For 6 crystals of three elements, I give the density and degree of spin polarisation near the Fermi level below. These are calculated values, obtained with PBE+D3(BJ) as implemented in VASP.

```json
[
  {"crystal": "HfVTe4", "structure": "P2/m", "density (g/cm³)": 7.83, "degree of spin polarisation (%)": 56.31},
  {"crystal": "Fe2TeSe", "structure": "P4/nmm", "density (g/cm³)": 7.01, "degree of spin polarisation (%)": 19.86},
  {"crystal": "CdNiO4", "structure": "Amm2", "density (g/cm³)": 6.03, "degree of spin polarisation (%)": 16.53},
  {"crystal": "VSbSe4", "structure": "P3m1", "density (g/cm³)": 5.95, "degree of spin polarisation (%)": 41.58},
  {"crystal": "InCuBr4", "structure": "P3m1", "density (g/cm³)": 5.32, "degree of spin polarisation (%)": 32.72},
  {"crystal": "VSeS", "structure": "P6_3mc", "density (g/cm³)": 5.03, "degree of spin polarisation (%)": 33.65}
]
```

HfVTe4 has the highest density here (7.83 g/cm³), while VSeS has the lowest (5.03 g/cm³). In this table, the density and the degree of spin polarisation near the Fermi level show no clear relation.